Mean nearest-neighbour distance, surface energy and minimum direct gap computed for films with (110) faces

Here are 7 films with (110) faces with their mean nearest-neighbour distance, surface energy and minimum direct gap. The values were calculated with PBE, using Quantum ESPRESSO 7.5.

```
crystal        crystal structure    film  mean nearest-neighbour distance (Å)  surface energy (J/m²)  minimum direct gap (eV)
Sc2Si2O7(110)               C2/m  10.3 Å                                1.719                    0.8                      4.2
BeS(110)             zinc blende   8.6 Å                                2.063                    0.6                      3.2
Na2HgO2(110)              I4/mmm   4.9 Å                                2.126                    0.2                      2.1
ZnSe(110)            zinc blende  12.2 Å                                2.442                    0.3                      1.6
CsKF2(110)                P4/mmm   8.8 Å                                2.778                    0.1                      4.4
Na2Se(110)          antifluorite   4.8 Å                                2.861                    0.3                      2.1
Sr2SeS(110)               P4/mmm  12.4 Å                                3.030                    0.3                      2.4
```

If you sort the crystals by mean nearest-neighbour distance, the minimum direct gap jumps around without any clear trend. Averaged over the 3 crystals that contain selenium, the minimum direct gap is 2.0 eV. For the remaining crystals the mean is 3.5 eV.